# Shear modulus, Poisson's ratio and Debye temperature for a set of crystals of space group Pmmm

Here we look at 10 crystals of space group Pmmm. Their shear modulus, Poisson's ratio and Debye temperature were calculated in UPET with PET-OMat-S, and the table below shows the results.

| crystal | shear modulus (GPa) | Poisson's ratio | elastic Debye temperature (K) |
|---|---|---|---|
| CsSnIBrCl | 8.7 | 0.30 | 143.17 |
| LiLaGeP2 | 28.1 | 0.30 | 299.88 |
| V2GePb | 40.5 | 0.34 | 272.04 |
| HfVGa4 | 46.8 | 0.30 | 306.29 |
| ZrTiTa2Si4 | 48.8 | 0.35 | 329.78 |
| HfTaGa4 | 53.9 | 0.28 | 294.74 |
| Fe3Ni4Pt | 81.6 | 0.30 | 407.46 |
| Ta2AlIr | 85.4 | 0.32 | 315.71 |
| Ti2TaRuO8 | 91.1 | 0.31 | 568.13 |
| Ta2Co3Ru3 | 109.3 | 0.30 | 405.86 |

For this set of crystals, the Poisson's ratio neither rises nor falls in any recognisable way with the Debye temperature.